Table of lattice parameter a and band gap for crystals of space group R3 that contain fluorine

This entry covers 6 crystals of space group R3 that contain fluorine. Their lattice parameter a and band gap were calculated with PBE, using GPAW 26.7.0.

```
crystal           a (Å)  band gap (eV)
Cu3PO4F3        11.2374           0.00
Ba3Mg2ZnB3O9F3   8.9527           4.00
Pt3PO4F3        11.5184           0.45
Co3PO4F3        11.9183           0.35
Ba3MgZn2B3O9F3   8.8994           3.81
Sn3PO4F3        12.1855           3.86
```

The lattice parameter a ranges from 8.8994 Å for Ba3MgZn2B3O9F3 to 12.1855 Å for Sn3PO4F3. These data show no clear trend of lattice parameter a with band gap. Ba3MgZn2B3O9F3 and Sn3PO4F3 are close in band gap: 3.81 eV and 3.86 eV. In lattice parameter a they are far apart: 8.8994 Å and 12.1855 Å.